**A computational survey of estimated Vickers hardness and mean nearest-neighbour distance in crystals of space group Amm2 that contain arsenic**

For 11 crystals of space group Amm2 that contain arsenic, the table lists the estimated Vickers hardness and mean nearest-neighbour distance as computed with PET-OMAD-S. I ran all calculations in UPET 0.3.1.

\begin{tabular}{lrr}
\hline
crystal & estimated Vickers hardness (GPa) & mean nearest-neighbour distance (Å) \\
\hline
Al4AsP3 & 6.09 & 2.378 \\
Al2In2SbAs2P & 4.20 & 2.503 \\
In3BSb2As2 & 3.33 & 2.452 \\
GaIn3Sb3As & 3.18 & 2.688 \\
GaIn3AsN3 & 6.10 & 2.125 \\
Al4As3P & 5.62 & 2.416 \\
Al2In2SbAs3 & 4.07 & 2.543 \\
Al2InBSb2As2 & 4.61 & 2.386 \\
AlIn2BSb2As2 & 4.11 & 2.407 \\
Al2In2Sb3As & 3.61 & 2.626 \\
AlIn3Sb3As & 3.28 & 2.687 \\
\hline
\end{tabular}

The mean nearest-neighbour distance ranges from 2.125 Å for GaIn3AsN3 to 2.688 Å for GaIn3Sb3As. I observe a tendency for the mean nearest-neighbour distance to decrease as the estimated Vickers hardness increases, with some exceptions. An exception: Al2In2SbAs3 has a higher estimated Vickers hardness than In3BSb2As2 (4.07 GPa against 3.33 GPa), yet its mean nearest-neighbour distance of 2.543 Å is larger than the 2.452 Å of In3BSb2As2.